### Calculated defect formation energy, maximum shift of a host atom and outward shift of the neighbours for a set of point defects in crystals that contain magnesium

For 12 point defects in crystals that contain magnesium, the defect formation energy, maximum shift of a host atom and outward shift of the neighbours listed in the table are results of calculations carried out with VASP at the LDA level.

```
crystal     crystal structure                                                                                defect  defect formation energy (eV)  max. shift of a host atom (Å)  mean outward shift of neighbours (Å)
Mg3Zn2CdO6               P3m1                                            Zn vacancy (site 1 of 2), cell of 35 atoms                         5.927                          0.339                                  0.32
Mg4P2Se                P4/mmm                                                           P vacancy, cell of 27 atoms                         0.314                          0.213                                  0.20
MgGaInO4                  R3m                                                          Ga vacancy, cell of 27 atoms                         9.773                          0.420                                  0.14
Mg3ZnO4                  R-3m                                            Mg vacancy (site 1 of 2), cell of 31 atoms                         8.798                          0.109                                  0.11
Mg2Zn3CdS6               P3m1                                     Mg-on-Zn antisite (site 1 of 3), cell of 36 atoms                        -1.311                          0.103                                  0.09
Mg4Se3S                   R3m                                            Mg vacancy (site 2 of 4), cell of 31 atoms                         5.359                          0.332                                  0.08
Sr2MgWO6                 I4/m                                                          Mg vacancy, cell of 39 atoms                         9.983                          0.125                                  0.05
Mg2ZnO3                 P-3m1  O vacancy (next to 6 Mg), +1.2% biaxial strain in the (0001) plane, cell of 23 atoms                         7.428                          0.017                                  0.02
Mg3Hf3Tl2                Amm2                                     Mg-on-Tl antisite (site 1 of 2), cell of 32 atoms                         0.656                          0.044                                 -0.01
MgGeN2                 Pna2_1                                             N vacancy (site 1 of 2), cell of 31 atoms                         3.773                          0.113                                 -0.02
Mg2Cu3Ag                 R-3m                                                   Cu-on-Ag antisite, cell of 24 atoms                        -0.071                          0.093                                 -0.08
Mg2Sn            antifluorite                                                          Sn vacancy, cell of 23 atoms                         1.566                          0.102                                 -0.10
```

- At one end of the range of maximum shifts of a host atom stands the Ga vacancy in MgGaInO4 with 0.420 Å, at the other the O vacancy in Mg2ZnO3 with 0.017 Å.
- The data suggest that the maximum shift of a host atom is generally larger in crystals whose outward shift of the neighbours is larger.
- A counterexample is provided by the O vacancy in Mg2ZnO3, whose outward shift of the neighbours is larger than that of the Sn vacancy in Mg2Sn (0.02 Å against -0.10 Å) while its maximum shift of a host atom is smaller (0.017 Å against 0.102 Å).

Only neutral defects are considered, and their energies are stated for atoms exchanged with the pure elements.